## Computed density and degree of spin polarisation near the Fermi level, crystals of space group P4/mmm

The density and degree of spin polarisation near the Fermi level shown here were calculated for 15 crystals of space group P4/mmm with VASP at the PBEsol level. The mean atomic mass is not a calculated result. It follows from the chemical formula.

```
crystal,mean atomic mass (u),density (g/cm³),degree of spin polarisation (%)
TaAlCo2,81.45,10.850,1
Mn2Co2N,48.35,7.992,10
MnNi3N,49.00,7.995,12
TiRuBi2O6,66.29,9.155,14
Fe2Mo2N,63.52,9.291,27
CrWSe6,88.71,5.260,39
La2TiGaO6,49.14,6.925,40
NiCu2Ru,71.71,10.100,45
Sr2CoCuO6,39.37,5.923,62
Fe4Co3Rh,62.89,9.072,63
DyIn5Rh,119.93,8.956,72
Co3Ni,58.87,9.437,72
SmGd2AlN,101.17,7.532,74
Sr2HfCrO6,50.17,6.698,100
HfVO4,48.90,8.419,100
```

Similar degree of spin polarisation near the Fermi level does not mean similar density: Sr2CoCuO6 and Fe4Co3Rh have degrees of spin polarisation near the Fermi level of 62 % and 63 %, yet densities of 5.923 g/cm³ and 9.072 g/cm³. No consistent trend connects the densities to the degrees of spin polarisation near the Fermi level in this set. The calculations say nothing about whether all of these crystals can be prepared. A number of them are purely hypothetical so far.